In this experiment the substitution energy and maximum gap near the Fermi level of 10 point defects in crystals that contain sodium were computed with PBEsol, and Quantum ESPRESSO 7.5 was used for all runs. The table collects the results.

```
crystal    crystal structure                                                              defect  substitution energy (eV)  max. gap near the Fermi level (eV)
Na2TaO3                 C2/m                                          Cd-doped, cell of 36 atoms                       3.5                                 2.6
NaLiTa2O6                 R3                                           W-doped, cell of 40 atoms                       3.2                                 2.6
NaInRe2O8                I-4                                           N-doped, cell of 24 atoms                       3.2                                 0.6
NaLaO2                  R-3m                                          Hg-doped, cell of 28 atoms                       2.9                                 2.1
NaF                rock salt                                           K-doped, cell of 32 atoms                       0.3                                 6.1
Na6ZnSe4              P6_3mc                                          Cl-doped, cell of 44 atoms                       0.2                                 1.5
NaMnCl3                  R-3                                          Al-doped, cell of 30 atoms                       0.2                                 1.8
Na3AgO                 Pm-3m                                          Cd-doped, cell of 35 atoms                       0.0                                 0.3
Na6S5O                    P3                                          Sr-doped, cell of 36 atoms                      −2.0                                 0.3
Na2LiSbO4              P-6m2  Mg-doped, −1% biaxial strain in the (0001) plane, cell of 32 atoms                      −2.1                                 0.3
```

The highest substitution energy in this set belongs to Cd-doped Na2TaO3 (3.5 eV) and the lowest to Mg-doped Na2LiSbO4 (−2.1 eV). In most pairs of crystals, the one with the higher substitution energy also has the larger maximum gap near the Fermi level. The tendency does not hold for N-doped NaInRe2O8 compared with K-doped NaF. With 3.2 eV its substitution energy is higher than the 0.3 eV of K-doped NaF, while its maximum gap near the Fermi level of 0.6 eV is smaller than 6.1 eV. The defects are neutral, and their energies are for atoms exchanged with the pure elements.